Change in volume per atom and distance to the site's neighbours of nitrogen-doped crystals that contain sulfur

PBE+D3(BJ) calculations performed in VASP 6.6.1 provide the change in volume per atom and distance to the site's neighbours of the 10 nitrogen-doped crystals that contain sulfur collected here.

| crystal | crystal structure | defect | change in volume (%) | mean distance to neighbours (Å) |
|---|---|---|---|---|
| Sn2Se3S | P3m1 | N-doped, cell of 24 atoms | -4.25 | 2.2159 |
| HfSnS4 | P-3m1 | N-doped, cell of 24 atoms | -3.08 | 2.0613 |
| In2SeS | P-6m2 | N-doped, cell of 32 atoms | -2.41 | 2.1597 |
| PtSnSe2S2 | P3m1 | N-doped, cell of 24 atoms | -1.79 | 2.1717 |
| Sn2SeS3 | P3m1 | N-doped, cell of 36 atoms | -1.14 | 2.2172 |
| WSeS | P6_3mc | N-doped, cell of 24 atoms | -1.13 | 2.0124 |
| W4Se3S5 | P3m1 | N-doped, cell of 36 atoms | -0.95 | 2.0269 |
| TaMoTeS3 | P3m1 | N-doped, cell of 24 atoms | -0.91 | 2.0380 |
| Mo4Se5S3 | P3m1 | N-doped, cell of 36 atoms | -0.87 | 2.0028 |
| TaMoSe2S2 | P3m1 | N-doped, cell of 24 atoms | -0.79 | 2.0131 |

Distance to the site's neighbours and change in volume per atom are negatively correlated in this set: crystals whose distance to the site's neighbours is larger mostly have a smaller change in volume per atom. One exception concerns N-doped Sn2SeS3 and N-doped HfSnS4. The distance to the site's neighbours is larger for N-doped Sn2SeS3 (2.2172 Å) than for N-doped HfSnS4 (2.0613 Å), whereas the change in volume per atom is larger for N-doped Sn2SeS3 (-1.14 %) than for N-doped HfSnS4 (-3.08 %). The tendency is also not followed by N-doped TaMoTeS3 relative to N-doped WSeS. The distance to the site's neighbours is larger for N-doped TaMoTeS3 (2.0380 Å) than for N-doped WSeS (2.0124 Å), whereas the change in volume per atom is larger for N-doped TaMoTeS3 (-0.91 %) than for N-doped WSeS (-1.13 %). N-doped Sn2Se3S and N-doped Sn2SeS3 have nearly the same distance to the site's neighbours (2.2159 Å and 2.2172 Å) but clearly different changes in volume per atom (-4.25 % and -1.14 %).